### Calculated Sommerfeld coefficient, maximum instantaneous d-shell moment and maximum lasting d-shell moment for crystals that contain vanadium

This table covers 14 crystals that contain vanadium. Their Sommerfeld coefficient, maximum instantaneous d-shell moment and maximum lasting d-shell moment were calculated in w2dynamics 1.1.5 on the bands of Quantum ESPRESSO 7.5 at the PBEsol+DMFT level. Structural relaxation was done separately, with PBEsol. DMFT describes the paramagnet at 600 K.

| crystal | structure | Sommerfeld coefficient γ (mJ/(K²·mol of atoms)) | max. instantaneous moment of a d shell (μB) | max. lasting moment of a d shell (μB) |
|---|---|---|---|---|
| TaNbVN3 | Amm2 | 0.177 | 1.673 | 0.072 |
| ZrVMoN3 | Imm2 | 1.803 | 1.716 | 0.218 |
| HfV3C4 | Pm-3m | 1.455 | 1.737 | 0.153 |
| V4Fe7RhSi4 | P-43m | 6.469 | 1.777 | 0.650 |
| VS2 | rutile | 2.921 | 1.828 | 0.403 |
| TiVSi4 | F222 | 0.952 | 1.836 | 0.135 |
| VCo2 | Immm | 5.699 | 1.858 | 0.350 |
| TaV2 | cubic Laves | 5.598 | 1.858 | 0.208 |
| ZrTaV4 | F-43m | 6.040 | 1.894 | 0.283 |
| VPt2 | Immm | 2.033 | 1.903 | 0.288 |
| ZrTaV4 | I2_12_12_1 | 4.808 | 1.911 | 0.291 |
| SrVNiAs2 | I-4m2 | 7.001 | 2.108 | 0.951 |
| VPd3 | I4/mmm | 3.561 | 2.151 | 0.935 |
| V2Zn3Al3 | C222 | 3.144 | 2.262 | 1.157 |

On the whole, entries whose maximum instantaneous d-shell moment is larger also show a larger maximum lasting d-shell moment. Compare ZrTaV4 (F-43m) and V4Fe7RhSi4: ZrTaV4 (F-43m) has the larger maximum instantaneous d-shell moment, 1.894 μB against 1.777 μB, yet its maximum lasting d-shell moment of 0.283 μB is smaller than the 0.650 μB found for V4Fe7RhSi4. Here too the tendency fails, for TiVSi4 and ZrVMoN3. TiVSi4 has the larger maximum instantaneous d-shell moment (1.836 μB against 1.716 μB), and still its maximum lasting d-shell moment is smaller (0.135 μB against 0.218 μB for ZrVMoN3). Of all entries, V2Zn3Al3 has the largest maximum instantaneous d-shell moment, at 2.262 μB, and TaNbVN3 the smallest, at 1.673 μB. As with all such calculations, it remains open whether all of these crystals can be made. Several exist only on paper.